The values in the following table are the Debye temperature and volume per atom of 9 crystals of space group Pmmm. I obtained them from PET-OMat-S calculations carried out in UPET. Mean atomic masses are taken from the formula of each crystal. They are not calculated results.

| crystal | elastic Debye temperature (K) | mean atomic mass (u) | volume per atom (Å³) |
|---|---|---|---|
| Nd2Zn3Tl3 | 175.3 | 137 | 24.6 |
| NbCoRuMo | 364.0 | 87 | 14.5 |
| AlFeNiIr | 379.7 | 83 | 12.8 |
| FeCoCuPd | 378.5 | 71 | 12.6 |
| Fe2CoCu | 367.8 | 59 | 11.4 |
| Co3Ni2Ru | 462.9 | 66 | 11.4 |
| Mn2CoNi5 | 473.5 | 58 | 11.2 |
| Ti2TaRuO8 | 568.1 | 42 | 11.1 |
| Hf2TiRuN4 | 482.1 | 70 | 10.8 |

A higher Debye temperature mostly goes with a smaller volume per atom in this table. AlFeNiIr has a higher Debye temperature than Fe2CoCu (379.7 K against 367.8 K), yet its volume per atom is larger: 12.8 Å³ against 11.4 Å³. Averaged over the 4 crystals that contain ruthenium, the Debye temperature comes to 469.3 K, against 355.0 K for the rest. The highest Debye temperature in the table belongs to Ti2TaRuO8 (568.1 K), the lowest to Nd2Zn3Tl3 (175.3 K).